# Results of a calculation of maximum gap near the Fermi level and defect formation energy for point defects in crystals that contain arsenic

The table below lists the maximum gap near the Fermi level and defect formation energy of 9 point defects in crystals that contain arsenic, all of which were calculated with r2SCAN in VASP 6.6.1.

```
crystal        crystal structure                                             defect  max. gap near the Fermi level (eV)  defect formation energy (eV)
Ga3InAs4                    Amm2        As vacancy (next to 4 Ga), cell of 31 atoms                               0.347                          3.83
GaAlAs2                       Cm         As vacancy (site 6 of 6), cell of 35 atoms                               0.640                          3.80
Al5SbAs3P                     Cm                  Al interstitial, cell of 31 atoms                               0.315                          3.48
KZn4As3                   P4/mmm                        K vacancy, cell of 31 atoms                               0.373                          2.23
Al5Ga2InAs2P6                 P1                  Cu interstitial, cell of 33 atoms                               0.913                          2.05
AlAs                    wurtzite                   H interstitial, cell of 37 atoms                               2.079                          2.04
Al2GaIn3As6                 P3m1                   H interstitial, cell of 37 atoms                               0.364                          1.71
As2Te3                         –  Te vacancy (site 2 of 2), sheet, cell of 29 atoms                               1.255                          0.60
AlGa4AsP4                     Cm   As-on-P antisite (site 1 of 4), cell of 30 atoms                               1.792                          0.19
```

A general tendency emerges from the data, in that a lower defect formation energy is usually found in crystals with a larger maximum gap near the Fermi level. One pair that departs from this trend is the As vacancy in GaAlAs2 and the H interstitial in Al2GaIn3As6. Although the maximum gap near the Fermi level of the As vacancy in GaAlAs2 is larger (0.640 eV compared with 0.364 eV), its defect formation energy of 3.80 eV is higher than the 1.71 eV found for the H interstitial in Al2GaIn3As6. At the upper end of the defect formation energy values stands the As vacancy in Ga3InAs4 with 3.83 eV, and at the lower end stands the As-on-P antisite in AlGa4AsP4 with 0.19 eV.

The defects carry no charge, and their energies assume that atoms are exchanged with the pure elements.